For 8 single layers, we calculated the electron affinity and band gap with PBEsol, using Quantum ESPRESSO. The results are collected in the table below. The calculations start from structures that had been relaxed with PBE.

| crystal | electron affinity (eV) | band gap (eV) |
|---|---|---|
| GeO | 2.699 | 2.99 |
| GeSiC2 | 2.761 | 2.26 |
| WMoSe4 | 3.824 | 1.47 |
| InTe | 4.108 | 1.34 |
| TaIBrO | 4.198 | 0.88 |
| NbIBrO | 4.476 | 0.87 |
| VIBrO | 5.067 | 0.52 |
| TiSe2 | 5.693 | 0.52 |

The values of the electron affinity span a range between GeO, at 2.699 eV, and TiSe2, at 5.693 eV. The band gap and the electron affinity broadly move in opposite directions: a larger band gap usually goes with a smaller electron affinity.